**Films with (111) faces: calculated mean nearest-neighbour distance and surface energy**

The following table gives calculated values for the mean nearest-neighbour distance and surface energy of 12 films with (111) faces. The calculations were carried out in UPET 0.3.1 with PET-OMat-S.

| crystal | crystal structure | film | mean nearest-neighbour distance (Å) | surface energy (J/m²) |
|---|---|---|---|---|
| Co3Ag(111) | Cu3Au type | 6.4 Å | 2.4616 | 1.5 |
| Ag3Pt(111) | Cu3Au type | 4.6 Å | 2.8035 | 0.9 |
| Al3Cu(111) | Cu3Au type | 6.8 Å | 2.6975 | 0.7 |
| YB6(111) | Pm-3m | 9.5 Å | 1.7967 | 1.4 |
| InNi3(111) | Cu3Au type | 8.6 Å | 2.5463 | 1.3 |
| TiPt3(111) | Cu3Au type | 13.5 Å | 2.6950 | 1.6 |
| MnNi3(111) | Cu3Au type | 4.0 Å | 2.4550 | 2.0 |
| Pd(111) | fcc | 4.5 Å | 2.7732 | 1.3 |
| Au(111) | bcc | 17.8 Å | 2.7988 | 0.9 |
| Ag(111) | fcc | 12.0 Å | 2.9261 | 0.7 |
| CoSi2(111) | fluorite | 18.4 Å | 2.3114 | 1.3 |
| Cu3Pd(111) | Cu3Au type | 6.4 Å | 2.5866 | 1.4 |

In most cases, a crystal whose surface energy is higher has a mean nearest-neighbour distance that is smaller. The trend does not hold for TiPt3(111) and CoSi2(111). Although the surface energy of TiPt3(111) is higher (1.6 J/m² compared with 1.3 J/m²), its mean nearest-neighbour distance of 2.6950 Å is larger than the 2.3114 Å of CoSi2(111). Among these crystals, the mean nearest-neighbour distance is largest for Ag(111) and smallest for YB6(111), with values of 2.9261 Å and 1.7967 Å respectively.